## Crystals that contain silicon: density, longitudinal speed of sound and transverse speed of sound

The following table gathers 10 crystals that contain silicon. For each of them, the density, longitudinal speed of sound and transverse speed of sound were obtained by calculation with PET-MAD-S 1.6 in UPET 0.3.1.

```
crystal           density (g/cm³)  longitudinal speed of sound (km/s)  transverse speed of sound (km/s)
Ti8Si7Ge (Fmmm)              4.61                                 6.6                               3.3
WSiC2 (Pm)                   8.48                                 6.5                               3.3
ZrTi3Si4 (Pmmm)              4.67                                 6.4                               3.3
TaSiC2 (P-4m2)               7.92                                 6.4                               3.3
ZrTiSiGe (Pm)                5.89                                 6.3                               3.7
Si7Pb (I-42m)                3.77                                 6.0                               3.5
ZrPdSi2 (Pmc2_1)             6.42                                 5.6                               2.8
AgSi4 (Fmmm)                 4.09                                 5.6                               2.5
Ag2SiSn (Pmn2_1)             7.56                                 3.4                               1.3
ZnSiBi2 (R3m)                6.85                                 3.2                               1.7
```

Crystals with a higher transverse speed of sound tend to have a higher longitudinal speed of sound as well, though the rule is not without exceptions. One departure from the rule is found in ZrTiSiGe, whose transverse speed of sound of 3.7 km/s is higher than the 3.3 km/s of Ti8Si7Ge, while its longitudinal speed of sound of 6.3 km/s is lower than the 6.6 km/s of Ti8Si7Ge. Among the 3 crystals that contain titanium, the mean transverse speed of sound is 3.4 km/s. The remaining crystals have a mean of 2.6 km/s. Of all the crystals in the table, ZrTiSiGe has the highest transverse speed of sound, 3.7 km/s, and Ag2SiSn the lowest, 1.3 km/s.